### Calculated densities of crystals that contain zirconium

The following table holds calculated values of the densities for 9 crystals that contain zirconium. The calculations were done with SevenNet-l3i5 in SevenNet. The mean atomic mass is listed for reference. It follows from the formula and is not a result of the calculations.

```
crystal             mean atomic mass (u)  density (g/cm³)
ZrGeO4 (P-42_1m)                   37.98            5.479
Sr2ZrSnO6 (P4/mcc)                 48.12            5.668
ZrTi3N4 (Pm-3m)                    36.36            5.810
BaCaZrHfO6 (Pmmm)                  54.31            6.171
Sr2ZrHfO6 (Pmna)                   54.09            6.347
ZrHf2SnSe8 (R3m)                   99.89            6.731
ZrTiPb2O6 (P4/mcc)                 64.95            7.942
Zr2HfCN2 (Imm2)                    66.83            8.960
ZrWC2 (P-6m2)                      74.77           10.270
```

The highest density in the table is found for ZrWC2 (10.270 g/cm³), and the lowest for ZrGeO4 (5.479 g/cm³). The density and the mean atomic mass broadly rise together: the crystals with a higher density mostly have a higher mean atomic mass.

Against this tendency, Zr2HfCN2 has a higher density than ZrHf2SnSe8 (8.960 g/cm³ against 6.731 g/cm³) and still a lower mean atomic mass (66.83 u against 99.89 u). Although the atoms of ZrHf2SnSe8 are heavier, it is the less dense of the two because they take up more room, with a volume per atom of 24.64 Å³ against 12.38 Å³ for Zr2HfCN2. Density is the mean atomic mass divided by the volume per atom, so the larger volume outweighs the extra mass. The mean density is 6.321 g/cm³ among the 5 crystals that contain oxygen and 7.943 g/cm³ among the others.